Calculated formation energy and band gap on the k-point mesh for crystals of space group Cmce

This table reports calculated formation energy and band gap on the k-point mesh for 10 crystals of space group Cmce. The calculations used PBE+U in VASP 6.6.1. A gap below 0.1 eV counts as zero.

```
crystal     formation energy (eV/atom)  gap on the k-point mesh (eV)
RbSrVO3                         -2.454                           1.7
Er2CoO4                         -3.100                           2.1
Sr2Lu2MnO6                      -3.073                           0.0
V2Cd4O7                         -1.665                           0.0
Eu2Pd5Sn4                       -0.647                           0.0
Cs2CrO3                         -1.957                           1.9
Sm2CoO4                         -3.041                           2.4
Y2NiO4                          -3.084                           3.2
Eu2Pd5Ge4                       -0.681                           0.0
Cs2MnO3                         -1.780                           0.8
```

The lowest formation energy in the table is that of Er2CoO4 (-3.100 eV/atom), and the highest formation energy is that of Eu2Pd5Sn4 (-0.647 eV/atom). For the majority of entries, a larger band gap on the k-point mesh is accompanied by a lower formation energy. The tendency does not hold for Cs2CrO3 relative to Sr2Lu2MnO6: with 1.9 eV against 0.0 eV, Cs2CrO3 has the larger band gap on the k-point mesh, but its formation energy of -1.957 eV/atom is higher than that of Sr2Lu2MnO6, -3.073 eV/atom.